Calculated density, volume per atom and band gap of crystals of space group R-3 that contain arsenic

Listed here are 12 crystals of space group R-3 that contain arsenic with their density, volume per atom and band gap. The values were calculated with PBEsol, using VASP.

```
crystal      density (g/cm³)  volume per atom (Å³)  band gap (eV)
CsAsF6                 3.897                 17.14          5.362
RbAsF6                 3.696                 15.41          5.207
PdPt3As8              10.004                 17.86          0.000
KAsF6                  3.318                 14.26          5.104
NiPt3As8               9.939                 17.31          0.000
Pd3PtAs8               8.625                 17.87          0.000
Li16Ta2As8O            3.923                 17.06          1.652
Ni3PtAs8               8.321                 16.14          0.000
RbSn2As3O12            4.609                 14.80          2.557
Li2TaAsO6              6.301                  9.64          2.770
CuAsC2O6               4.212                 10.19          0.904
BaNi2As2O8             5.348                 12.72          1.510
```

- A higher density generally goes with a smaller band gap in this table, with some exceptions.
- The tendency does not hold for Li2TaAsO6 and CuAsC2O6. With a density of 6.301 g/cm³, Li2TaAsO6 exceeds CuAsC2O6 (4.212 g/cm³), while its band gap of 2.770 eV is larger than the 0.904 eV of CuAsC2O6.
- Descending a group in one element gives the series KAsF6 5.104 eV, RbAsF6 5.207 eV, CsAsF6 5.362 eV, and the band gap rises at every step.